Each row is one of 9 crystals that contain platinum. The columns hold Young's modulus, Poisson's ratio, Debye temperature and elastic constant C44. The values come from MACE-MPA-0 calculations run in MACE 0.3.16.

| crystal | structure | Young's modulus (GPa) | Poisson's ratio | elastic Debye temperature (K) | C44 (GPa) |
|---|---|---|---|---|---|
| NiPtRu6 | P-6m2 | 407.95 | 0.2876 | 483.67 | 135.1 |
| Li6PtPb2 | P-62m | 35.07 | 0.3031 | 181.44 | 7.3 |
| MnNiPt | P3m1 | 169.49 | 0.3129 | 316.97 | 75.0 |
| AgPt3 | Cu3Au type | 158.99 | 0.3577 | 239.65 | 79.6 |
| Fe3Co2Pt | P-3m1 | 176.36 | 0.3613 | 356.98 | 57.6 |
| V7Pt | Im-3m | 167.75 | 0.3667 | 379.34 | 59.8 |
| Al2CoPt3 | P4mm | 136.09 | 0.3691 | 264.37 | 48.8 |
| PdPtBiSb | P3m1 | 73.29 | 0.3808 | 179.42 | 25.1 |
| CdPtPb | half-Heusler | 37.88 | 0.3858 | 125.40 | 12.3 |

The Young's modulus ranges from 35.07 GPa for Li6PtPb2 to 407.95 GPa for NiPtRu6. The Debye temperatures mostly follow the Young's moduli. A crystal with a higher Young's modulus usually has a higher Debye temperature. Compare MnNiPt with V7Pt. The Young's modulus of MnNiPt, 169.49 GPa, is higher than the 167.75 GPa of V7Pt. The Debye temperature of MnNiPt, 316.97 K, is lower than the 379.34 K of V7Pt. This goes against the tendency.